# Calculated maximum shift of a host atom and defect formation energy of point defects in crystals that contain zirconium

For 12 point defects in crystals that contain zirconium we computed the maximum shift of a host atom and defect formation energy at the PBEsol level in the unnamed plane-wave code. The results are given in the following table.

| crystal | crystal structure | defect | max. shift of a host atom (Å) | defect formation energy (eV) |
|---|---|---|---|---|
| Zr2HfTaS8 | – | S vacancy (site 2 of 4), sheet, cell of 23 atoms | 0.44 | 2.9 |
| Zr2Ta5C7 | C2/m | C vacancy (site 1 of 4), cell of 27 atoms | 0.12 | 0.8 |
| ZrHfH4 | Imma | O interstitial, cell of 25 atoms | 2.26 | -3.1 |
| ZrTa4C5 | R-3m | Zr-on-Ta antisite (site 2 of 2), cell of 40 atoms | 0.05 | -0.5 |
| Zr3HfCN3 | Pmmm | Hf-on-Zr antisite (site 1 of 2), cell of 32 atoms | 0.02 | 0.0 |
| SrZrTeO6 | P312 | Zr interstitial, cell of 28 atoms | 0.46 | -4.3 |
| ZrH2 | I4/mmm | B interstitial, cell of 25 atoms | 0.09 | 1.7 |
| Zr2Ti3N5 | R-3m | H interstitial, cell of 41 atoms | 0.11 | 1.7 |
| ZrNi3 | P6_3/mmc | Zr-on-Ni antisite, cell of 24 atoms | 0.18 | 4.2 |
| ZrHfSnSe6 | – | Hf vacancy, sheet, cell of 35 atoms | 0.17 | 7.2 |
| ZrAl3 | I4/mmm | Al vacancy (site 1 of 3), cell of 39 atoms | 0.08 | 2.1 |
| Zr2Sb | I4/mmm | Zr vacancy (8-fold site), cell of 29 atoms | 0.25 | 1.4 |

For the defect formation energy, the range runs from -4.3 eV for the Zr interstitial in SrZrTeO6 up to 7.2 eV for the Hf vacancy in ZrHfSnSe6. Comparing the defect formation energy with the maximum shift of a host atom across the table shows no clear pattern. The energies below are for neutral defects, with the pure elements as the reference for atoms added or removed.